# Table of electron affinity and minimum direct gap for films with (010) faces that contain oxygen

The table lists 7 films with (010) faces that contain oxygen together with their electron affinity and minimum direct gap. All values were calculated with PBEsol in GPAW. The geometries used here come from an earlier relaxation with r2SCAN.

| crystal | crystal structure | film | electron affinity (eV) | minimum direct gap (eV) |
|---|---|---|---|---|
| TiSiO4(010) | Cmmm | 12.6 Å | 6.644 | 1.0 |
| ZrHfTi2O8(010) | Imm2 | 10.1 Å | 5.302 | 1.8 |
| NaMoO3F(010) | P2_1/m | 7.4 Å | 5.119 | 3.0 |
| Ta2O5(010) | Cmmm | 13.1 Å | 4.928 | 1.7 |
| SiGeO4(010) | Pc | 7.1 Å | 4.268 | 3.4 |
| Si2N2O(010) | Cmc2_1 | 11.1 Å | 3.100 | 3.3 |
| PbSO3(010) | P2_1/m | 5.3 Å | 2.603 | 3.3 |

Of all the crystals, TiSiO4(010) has the largest electron affinity, with 6.644 eV. At the other end stands PbSO3(010), with 2.603 eV. Compare any two crystals in the table. In most cases, the one with the larger electron affinity has the smaller minimum direct gap. An exception to the trend: SiGeO4(010) has a larger electron affinity than PbSO3(010) (4.268 eV against 2.603 eV), but a larger minimum direct gap (3.4 eV against 3.3 eV).